Here we collect the band gaps of 8 crystals of space group R-3m. The values come from calculations with r2SCAN, run in GPAW. The formula alone gives the mean atomic mass. No calculation is needed for it.

```
crystal	band gap (eV)	mean atomic mass (u)
Sc3Zn2AlO8	3.89	30.04
NaCuCl2	1.99	39.36
RbTaN2	1.35	73.61
TiSn3S8	0.87	55.04
CuAg7O4	0.27	73.55
CaPt4O8	0.00	72.95
CoNiSi4	0.00	38.33
Li4PbP2	0.00	42.42
```

There is no clear trend between the mean atomic mass and the band gap among these crystals.